**Crystals of two elements: calculated Fermi velocity and elastic constant C12**

In the table, calculated values of the Fermi velocity and elastic constant C12 are given for 17 crystals of two elements. The calculations were performed with the unnamed code at the PBEsol level.

```
crystal  structure  mean Fermi velocity (×10⁵ m/s)  C12 (GPa)
CeS      rock salt                            1.08      13.96
ThBi     CsCl type                            3.81      66.81
TaNi        P4/nmm                            4.34     205.64
TaPt        P4/nmm                            5.17     262.71
Nb2Mo       I4/mmm                            5.63     146.24
Ta3Nb        Fm-3m                            5.66     160.06
MnS      rock salt                            5.79      12.94
CoGe2     fluorite                            6.12     114.31
TaAs     rock salt                            6.27      53.52
PtAs     NiAs type                            6.84     140.31
LaS      rock salt                            7.04      24.61
TaP      rock salt                            7.34      59.75
RhSn2     fluorite                            8.42      89.52
NbMo     CsCl type                            8.69     144.39
YS       rock salt                            8.94      27.77
InAu2       I4/mmm                           11.24      97.52
AuSn     NiAs type                           11.41      82.93
```

From the values obtained, no clear connection between the Fermi velocity and the elastic constant C12 is found. When the crystals are divided according to whether they contain sulfur, mean elastic constants C12 of 19.82 GPa (for the 4 that do) and 124.90 GPa (for the others) are found.